## Density, formation energy and volume per atom of crystals of space group P-43m

Below are density, formation energy and volume per atom of 9 crystals of space group P-43m. None of the values is measured. They were computed in UPET with PET-MAD-S 1.6. The formula determines the mean atomic mass. No calculation was involved.

\begin{tabular}{lrrrr}
\hline
crystal & density (g/cm³) & mean atomic mass (u) & formation energy (eV/atom) & volume per atom (Å³) \\
\hline
Au4AsF & 10.193 & 147.0 & 0.011 & 23.94 \\
GaIn3Bi4 & 7.050 & 156.3 & -0.069 & 36.80 \\
Ge5C3 & 5.773 & 49.9 & 0.592 & 14.35 \\
Ga3InSb4 & 5.530 & 101.4 & -0.222 & 30.44 \\
Ga4Sb3As & 5.465 & 89.9 & -0.270 & 27.31 \\
Si3Ge4Pb & 5.097 & 72.7 & 0.127 & 23.70 \\
Y3GaN4 & 4.974 & 49.1 & -1.324 & 16.38 \\
NbCu3S4 & 4.112 & 51.5 & -0.740 & 20.78 \\
Mg4Cl5F3 & 2.700 & 27.6 & -2.301 & 16.99 \\
\hline
\end{tabular}

For formation energy, Ge5C3 leads with 0.592 eV/atom. Mg4Cl5F3 comes last with −2.301 eV/atom. The trend is positive. A higher formation energy usually comes with a higher density. Compare Ge5C3 with Au4AsF. The formation energy of Ge5C3 is higher, at 0.592 eV/atom against 0.011 eV/atom. The density of Ge5C3 is lower, at 5.773 g/cm³ against 10.193 g/cm³. This breaks the trend.